### Calculated density, formation energy and mean nearest-neighbour distance of crystals of three elements

The table below lists the density, formation energy and mean nearest-neighbour distance of 13 crystals of three elements, as calculated with MACE-MPA-0 in MACE.

```
crystal             density (g/cm³)  formation energy (eV/atom)  mean nearest-neighbour distance (Å)
GaInTe3 (P6_3/mmc)              5.8                       -0.14                                 2.85
CuAuSn2 (P3m1)                  9.6                       -0.11                                 2.69
MgGeSb2 (R3m)                   4.3                        0.00                                 2.69
Hg2SeS (P3m1)                   7.3                       -0.17                                 2.63
WSiGe (Pmmn)                   11.0                       -0.15                                 2.63
MnCoAs (P-62m)                  7.9                       -0.27                                 2.40
CoNiSi4 (P4/mmm)                4.8                       -0.45                                 2.33
Co3NiSi4 (P2_1)                 6.7                       -0.58                                 2.32
Sc7ZrN8 (Fm-3m)                 4.6                       -1.97                                 2.26
Ba3SiO5 (I4/mcm)                5.5                       -3.00                                 2.15
Mg3CuO4 (C2/m)                  4.3                       -2.22                                 2.10
ZrGe3O8 (Pm)                    4.1                       -2.11                                 1.82
La2Si2O7 (C2/m)                 4.5                       -3.36                                 1.79
```

Comparing the columns shows that a higher formation energy mostly accompanies a larger mean nearest-neighbour distance, even if the pattern has exceptions. One exception is Ba3SiO5 compared with ZrGe3O8. Although the mean nearest-neighbour distance of Ba3SiO5 is larger, at 2.15 Å against 1.82 Å, its formation energy of -3.00 eV/atom is lower than the -2.11 eV/atom of ZrGe3O8. The highest formation energy in this set belongs to MgGeSb2 (0.00 eV/atom), and the lowest formation energy belongs to La2Si2O7 (-3.36 eV/atom). If the crystals that contain oxygen are taken separately, their 4 values of formation energy average -2.67 eV/atom, whereas the others average -0.43 eV/atom.